The table lists the mean nearest-neighbour distance, effective electron mass, density and effective hole mass of 10 crystals that contain arsenic. All values were calculated with PBEsol in CP2K 2026.2.

| crystal | structure | mean nearest-neighbour distance (Å) | electron mass (mₑ) | density (g/cm³) | hole mass (mₑ) |
|---|---|---|---|---|---|
| Ga7Sb3AsP3 | R3 | 2.44 | 0.033 | 5.00 | 0.083 |
| AlIn2As2P | Imm2 | 2.49 | 0.040 | 4.69 | 0.088 |
| Al2Ga2InAs5 | Cm | 2.49 | 0.039 | 4.65 | 0.096 |
| Al2GaSbAs2 | I-4m2 | 2.53 | 0.060 | 4.30 | 0.133 |
| Al6GaAs6P | Imm2 | 2.46 | 0.404 | 3.66 | 0.241 |
| Al8In2Sb4AsP5 | Cm | 2.47 | 0.364 | 3.81 | 0.272 |
| Al4AsP3 | P-4m2 | 2.40 | 0.303 | 2.67 | 0.324 |
| Al8In2As5P5 | Cm | 2.43 | 0.345 | 3.52 | 0.402 |
| KGeAsO | R3m | 2.12 | 0.332 | 2.59 | 0.922 |
| YAsO4 | I4_1/a | 1.83 | 0.484 | 5.39 | 1.708 |

Al2GaSbAs2 has the largest mean nearest-neighbour distance in the table, at 2.53 Å. YAsO4 has the smallest, at 1.83 Å. Where the effective hole mass is larger, the mean nearest-neighbour distance is mostly smaller. Check Al2GaSbAs2 and Ga7Sb3AsP3 for yourself. Al2GaSbAs2 has the larger effective hole mass (0.133 mₑ, against 0.083 mₑ for Ga7Sb3AsP3), yet its mean nearest-neighbour distance (2.53 Å) is larger than that of Ga7Sb3AsP3 (2.44 Å).